## Table of density and volume per atom for crystals that contain gallium

The table lists the density and volume per atom of 11 crystals that contain gallium, calculated with PBE in CP2K.

```
crystal      structure  density (g/cm³)  volume per atom (Å³)
GaIr2As          P-6m2             13.1                16.755
GaFeNiPt         F-43m             11.6                13.557
AlGaTl4Sb6          Pm              6.3                36.267
GaBSbAs            R3m              5.6                20.580
AlGaIn2As4        Fmm2              4.9                26.692
AlGa2As2N         Imm2              4.9                18.806
Al2Ga3Sb5          R3m              4.8                30.269
AlGa5Sb3N3          Pm              4.7                22.943
Al2Ga3As3N2        R3m              4.6                18.524
Al2Ga3As3P2       Imm2              4.0                22.593
AlGa5P5N            Cm              3.9                19.098
```

At 36.267 Å³, the volume per atom of AlGaTl4Sb6 is the largest in the table. That of GaFeNiPt, at 13.557 Å³, is the smallest. In this table, the volume per atom and the density show no clear relation. Density is the mean atomic mass divided by the volume per atom. With the mass in u and the volume in Å³, multiplying by 1.6605 gives g/cm³. Averaged over the 4 crystals that contain antimony, the volume per atom is 27.515 Å³, against 19.432 Å³ for the rest.